Nitrogen-doped crystals that contain oxygen, calculated gap between filled and empty levels and maximum atomic spin moment

Logged here are 10 nitrogen-doped crystals that contain oxygen with their gap between filled and empty levels and maximum atomic spin moment, computed at the HSE06@PBE level using GPAW. The geometries used here come from an earlier relaxation with PBE.

| crystal | crystal structure | defect | gap between filled and empty levels (eV) | max. spin moment of an atom (μB) |
|---|---|---|---|---|
| GeSnO4 | Cmmm | N-doped, cell of 24 atoms | 2.39 | 0.3 |
| AlGaIn2O6 | P-6m2 | N-doped, cell of 30 atoms | 2.68 | 0.3 |
| HfSi2SnO8 | Cmm2 | N-doped, cell of 24 atoms | 3.06 | 0.3 |
| SiSn3O8 | R-3 | N-doped, cell of 24 atoms | 2.53 | 0.3 |
| HfSnO4 | Cmmm | N-doped, cell of 24 atoms | 2.76 | 0.3 |
| La2O3 | P-3m1 | N-doped, +1% biaxial strain in the (0001) plane, cell of 30 atoms | 1.92 | 0.3 |
| Li2TaNbO6 | R3 | N-doped, cell of 40 atoms | 2.35 | 0.3 |
| Zr3HfO8 | Pmm2 | N-doped, cell of 24 atoms | 1.63 | 0.2 |
| YNbO4 | P2/c | N-doped, cell of 24 atoms | 2.25 | 0.2 |
| MgZnO2 | P3m1 | N-doped, cell of 36 atoms | 1.61 | 0.2 |

- The gap between filled and empty levels is largest for N-doped HfSi2SnO8 (3.06 eV) and smallest for N-doped MgZnO2 (1.61 eV).
- There is a general tendency in the table for a larger gap between filled and empty levels to go with a larger maximum atomic spin moment, although it does not hold for every pair.
- Compare N-doped YNbO4 and N-doped La2O3. Although N-doped YNbO4 has the larger gap between filled and empty levels (2.25 eV, with 1.92 eV for N-doped La2O3), its maximum atomic spin moment is smaller, at 0.2 μB against 0.3 μB.
- Of the crystals listed, 4 contain tin. Their mean gap between filled and empty levels is 2.69 eV, whilst the others come to 2.07 eV.